## Listing of distance to the site's neighbours, change in volume per atom and maximum gap near the Fermi level for point defects in crystals that contain selenium

The distance to the site's neighbours, change in volume per atom and maximum gap near the Fermi level of 16 point defects in crystals that contain selenium follow, all computed in GPAW 26.7.0 with PBE+D3(BJ).

| crystal | crystal structure | defect | mean distance to neighbours (Å) | change in volume (%) | max. gap near the Fermi level (eV) |
|---|---|---|---|---|---|
| WMoTeSe3 | P3m1 | In-doped, cell of 24 atoms | 2.683 | 3.414 | 0.35 |
| W2TeSe3 | Pmn2_1 | 16.7% I | 2.821 | 3.337 | 0.29 |
| ZrSnSe2S2 | P3m1 | Br-doped, cell of 24 atoms | 2.875 | 2.159 | 0.41 |
| Sn3Se4S2 | P3m1 | 12.5% Cl | 2.794 | 1.599 | 0.41 |
| WSe2 | P6_3/mmc | I-doped, cell of 24 atoms | 2.773 | 1.348 | 0.59 |
| WMoSe4 | P-6m2 | I-doped, cell of 24 atoms | 2.768 | 1.183 | 0.55 |
| GaIn3Se4 | P3m1 | 6.25% Sb, −2% biaxial strain in the (0001) plane | 2.841 | 1.049 | 0.44 |
| W2Mo2Se3S5 | P3m1 | 11.1% I | 2.779 | 0.953 | 0.39 |
| GaInSe2 | P6_3mc | 6.25% Br, −1.5% biaxial strain in the (0001) plane | 2.666 | 0.270 | 0.51 |
| GaSe | P6_3/mmc | I-doped, +2.4% biaxial strain in the (0001) plane, cell of 32 atoms | 2.803 | 0.140 | 0.37 |
| WSeS | P3m1 | As-doped, cell of 36 atoms | 2.545 | -0.113 | 0.42 |
| WMoTe2Se2 | P3m1 | V-doped, cell of 24 atoms | 2.581 | -0.639 | 0.37 |
| Se | P3_121 | 5.56% Cl | 2.636 | -0.781 | 0.21 |
| Ga8Se5S3 | P3m1 | Zn-doped, cell of 48 atoms | 2.429 | -0.847 | 0.53 |
| Ga3Te2Se | Cm | 8.33% As | 2.463 | -1.617 | 0.62 |
| MoTeSe | P-6m2 | P-doped, cell of 24 atoms | 2.433 | -1.756 | 0.29 |

Crystals with a larger distance to the site's neighbours tend to have a larger change in volume per atom as well. Exceptions exist, among them GaIn3Se4 with 6.25% Sb and In-doped WMoTeSe3. The distance to the site's neighbours of GaIn3Se4 with 6.25% Sb is larger (2.841 Å versus 2.683 Å), while its change in volume per atom is smaller (1.049 % versus 3.414 %). Another case: I-doped GaSe shows a larger distance to the site's neighbours than I-doped WMoSe4 does (2.803 Å and 2.768 Å), and still its change in volume per atom, at 0.140 %, is smaller than the 1.183 % of I-doped WMoSe4. Of all entries, P-doped MoTeSe shows the smallest change in volume per atom, -1.756 %, and In-doped WMoTeSe3 the largest change in volume per atom, 3.414 %.